Elastic constant C11, transverse speed of sound, Poisson's ratio and longitudinal speed of sound of crystals that contain phosphorus

Each row gives one of 11 crystals that contain phosphorus, with the elastic constant C11, transverse speed of sound, Poisson's ratio and longitudinal speed of sound calculated with PBEsol+D3 in SIESTA.

| crystal | C11 (GPa) | transverse speed of sound (km/s) | Poisson's ratio | longitudinal speed of sound (km/s) |
|---|---|---|---|---|
| BP (zinc blende) | 333.7 | 7.3 | 0.13 | 11.2 |
| LiZnP (half-Heusler) | 132.1 | 3.8 | 0.20 | 6.1 |
| MgBe2P2 (P-3m1) | 217.1 | 5.0 | 0.24 | 8.6 |
| GaP (zinc blende) | 128.7 | 3.5 | 0.25 | 6.0 |
| Al3SbAsP (P3m1) | 123.9 | 3.2 | 0.28 | 5.8 |
| AlP (zinc blende) | 127.4 | 4.4 | 0.28 | 7.9 |
| InP (zinc blende) | 93.5 | 2.6 | 0.29 | 4.8 |
| AlTlAsP (R3m) | 114.9 | 2.3 | 0.30 | 4.3 |
| AlInSbP (P3m1) | 103.4 | 2.5 | 0.30 | 4.7 |
| AlInBiP (P3m1) | 88.3 | 2.1 | 0.31 | 3.9 |
| SiBPN4 (R3) | 434.0 | 5.6 | 0.33 | 11.1 |

Where the longitudinal speed of sound is higher, the elastic constant C11 is usually higher as well. InP runs against this: its longitudinal speed of sound is higher than that of AlTlAsP (4.8 km/s against 4.3 km/s), yet its elastic constant C11 is lower (93.5 GPa against 114.9 GPa). With one element replaced by the next in its group, the elastic constant C11 goes up at some steps and down at others: BP 333.7 GPa, AlP 127.4 GPa, GaP 128.7 GPa, InP 93.5 GPa.